For 7 crystals that contain beryllium, we calculated the density, mean nearest-neighbour distance and formation energy. The calculations used PBE and were carried out in GPAW 26.7.0. The mean atomic mass comes from the formula alone, not from the calculations.

| crystal | structure | density (g/cm³) | mean nearest-neighbour distance (Å) | formation energy (eV/atom) | mean atomic mass (u) |
|---|---|---|---|---|---|
| MnBe12 | I4/mmm | 2.538 | 2.1435 | -0.06 | 12.5 |
| HfBe12 | I4/mmm | 4.053 | 2.1842 | -0.15 | 22.0 |
| Zn3BeTe4 | Cc | 5.396 | 2.5614 | -0.43 | 89.4 |
| ZnBe5Cd3Hg3S12 | P31m | 4.835 | 2.2851 | -0.59 | 59.8 |
| ZnBeCdHgS4 | Cm | 4.970 | 2.3196 | -0.59 | 64.5 |
| La2Be3As3P | Amm2 | 4.326 | 2.3660 | -0.61 | 62.3 |
| ZnBeCd2Se4 | Pm | 5.164 | 2.4175 | -0.62 | 76.9 |

The mean nearest-neighbour distance spans a range from 2.1435 Å for MnBe12 to 2.5614 Å for Zn3BeTe4. As a rule, the mean atomic mass is higher where the mean nearest-neighbour distance is larger. La2Be3As3P and ZnBeCdHgS4 break the pattern. The mean nearest-neighbour distance of La2Be3As3P, 2.3660 Å, is larger than the 2.3196 Å of ZnBeCdHgS4. Even so, its mean atomic mass is lower: 62.3 u against 64.5 u.